## Cadmium-doped crystals that contain sulfur compared by maximum gap near the Fermi level, change in volume per atom and distance to the site's neighbours

Using the unnamed code, the maximum gap near the Fermi level, change in volume per atom and distance to the site's neighbours of 6 cadmium-doped crystals that contain sulfur were calculated with rVV10. The results are set out in the table below.

| crystal | crystal structure | defect | max. gap near the Fermi level (eV) | change in volume (%) | mean distance to neighbours (Å) |
|---|---|---|---|---|---|
| GaS | R-3m | Cd-doped, cell of 28 atoms | 0.780 | 0.86 | 2.57 |
| As2S3 | P2_1/c | Cd-doped, cell of 40 atoms | 1.145 | −0.13 | 2.59 |
| SnS2 | P6_3mc | Cd-doped, cell of 54 atoms | 0.570 | −0.84 | 2.69 |
| ZrS2 | CdI2 type | Cd-doped, cell of 27 atoms | 0.858 | −2.06 | 2.73 |
| GeSb4Te6S | P-3m1 | Cd-doped, cell of 48 atoms | 0.316 | −0.82 | 3.10 |
| Bi2Sb2Te5S | Cm | Cd-doped, cell of 30 atoms | 0.413 | −0.99 | 3.12 |

Looking down the column for maximum gap near the Fermi level, we find the largest value for Cd-doped As2S3 (1.145 eV) and the smallest for Cd-doped GeSb4Te6S (0.316 eV). Crystals with a larger maximum gap near the Fermi level mostly have a smaller distance to the site's neighbours. An exception is Cd-doped As2S3: its maximum gap near the Fermi level is larger than that of Cd-doped GaS (1.145 eV against 0.780 eV), yet its distance to the site's neighbours is larger (2.59 Å against 2.57 Å).